Density of states near the Fermi level and Fermi velocity of crystals of space group I4/mmm: calculated values

This table holds calculated density of states near the Fermi level and Fermi velocity for 14 crystals of space group I4/mmm. The calculations used LDA and were run in FLEUR. The geometries come from a prior relaxation carried out with PBEsol. The mean atomic mass in the table is not a result of the calculations. It follows from the formula of each crystal.

```
crystal  DOS within 0.2 eV of the Fermi level (states/eV per atom)  mean Fermi velocity (×10⁵ m/s)  mean atomic mass (u)
Ce3Hg                                                        3.745                           1.471                 155.2
Ti2InCu                                                      1.244                           3.382                  68.5
Ti2AlPt                                                      1.193                           3.338                  79.4
FeCo2                                                        1.089                           2.986                  57.9
RhIr3                                                        0.990                           5.656                 169.9
Hf2Zn                                                        0.790                           3.803                 140.8
In3Au                                                        0.454                          12.623                 135.4
ScAg2                                                        0.398                           5.140                  86.9
ScCu2                                                        0.390                           4.994                  57.3
ScAu2                                                        0.358                           5.736                 146.3
Cu                                                           0.307                          10.856                  63.5
Au                                                           0.290                          13.631                 197.0
AlCu2                                                        0.238                          10.404                  51.4
ZrH2                                                         0.195                           4.522                  31.1
```

- At the top of the Fermi velocity range is Au with 13.631 ×10⁵ m/s, and at the bottom is Ce3Hg with 1.471 ×10⁵ m/s.
- Crystals with a higher density of states near the Fermi level mostly have a lower Fermi velocity.
- Against this trend, In3Au has a Fermi velocity of 12.623 ×10⁵ m/s, which is higher than the 4.522 ×10⁵ m/s of ZrH2, although its density of states near the Fermi level of 0.454 states/eV per atom is higher than the 0.195 states/eV per atom of ZrH2.
- Along ScCu2 4.994 ×10⁵ m/s, ScAg2 5.140 ×10⁵ m/s, ScAu2 5.736 ×10⁵ m/s, where one element moves down its group, the Fermi velocity rises step by step.
- The mean Fermi velocity is 10.663 ×10⁵ m/s for the 3 crystals that contain gold and 5.141 ×10⁵ m/s for all other crystals in the table.